Listed below are 13 crystals that contain cadmium together with their band gaps, as calculated in GPAW 26.7.0 at the HSE06@PBE level. We take the structures as relaxed with PBEsol, a separate method from the one behind the tabulated values. The mean atomic mass is simply read off from the formula of each crystal, not obtained from the calculations.

| crystal | mean atomic mass (u) | band gap (eV) |
|---|---|---|
| Cd10TeSe8S (Cm) | 95.8 | 1.1 |
| Cd5TeSe2S2 (Imm2) | 91.2 | 1.1 |
| ZnCdSe2 (Pmc2_1) | 83.9 | 1.8 |
| Cd5SeS4 (Cm) | 76.9 | 1.8 |
| Mg3CdHgSe4S (Pm) | 73.4 | 1.5 |
| Mg3ZnCd2Se6 (P1) | 69.7 | 2.5 |
| MgCd2SeS2 (Imm2) | 65.4 | 2.5 |
| CdSn2Cl6 (P-31m) | 62.5 | 2.4 |
| Cd4SiSnO8 (I-4) | 51.7 | 2.5 |
| Ga3InCd2O8 (R-3m) | 48.3 | 2.9 |
| Zn3CdO4 (P-43m) | 46.6 | 1.9 |
| Mg3CdSeS3 (Pmm2) | 45.1 | 3.0 |
| MgZn6CdO8 (Cm) | 41.1 | 2.5 |

The mean atomic mass and the band gap tend to move in opposite directions: a higher mean atomic mass mostly goes with a smaller band gap. Compare Mg3ZnCd2Se6 with Zn3CdO4. The mean atomic mass is 69.7 u for Mg3ZnCd2Se6 and 46.6 u for Zn3CdO4, so Mg3ZnCd2Se6 has the higher mean atomic mass, but its band gap is larger: 2.5 eV against 1.9 eV.